Crystals that contain tantalum, calculated densities

The table lists the densities of 11 crystals that contain tantalum, calculated with PBE in VASP 6.6.1. The mean atomic mass given in the table derives from the formula alone.

```
crystal                    mean atomic mass (u)  density (g/cm³)
Ta5W (P4/mmm)                               181            16.48
Ta5Si (P6/mmm)                              155            14.59
Ta3Cd (P6_3/mmc)                            164            14.47
Ta3Cd (P6/mmm)                              164            14.21
TaRhN2 (P4/mmm)                              78            12.19
TiTa4 (Im-3m)                               154            12.16
TaRu2 (fluorite)                            128            11.88
LaTaTl3 (P4/mmm)                            187             9.90
TaH4 (P-3m1)                                 37             6.33
TaCoS3 (cubic perovskite)                    67             5.11
K2TaO3 (P-6m2)                               51             4.36
```

The density ranges from 4.36 g/cm³ for K2TaO3 to 16.48 g/cm³ for Ta5W. The table shows a tendency for the mean atomic mass to rise with the density.

Although Ta5Si has a higher density than LaTaTl3 (14.59 g/cm³ and 9.90 g/cm³), its mean atomic mass of 155 u is lower than the 187 u of LaTaTl3. Density is the ratio of mean atomic mass to volume per atom, so the larger volume per atom of LaTaTl3 (31.31 Å³, against 17.70 Å³ for Ta5Si) makes it the less dense crystal in spite of its heavier atoms. Although their density is almost equal, 12.19 g/cm³ for TaRhN2 and 12.16 g/cm³ for TiTa4, the two differ clearly in mean atomic mass: 78 u against 154 u.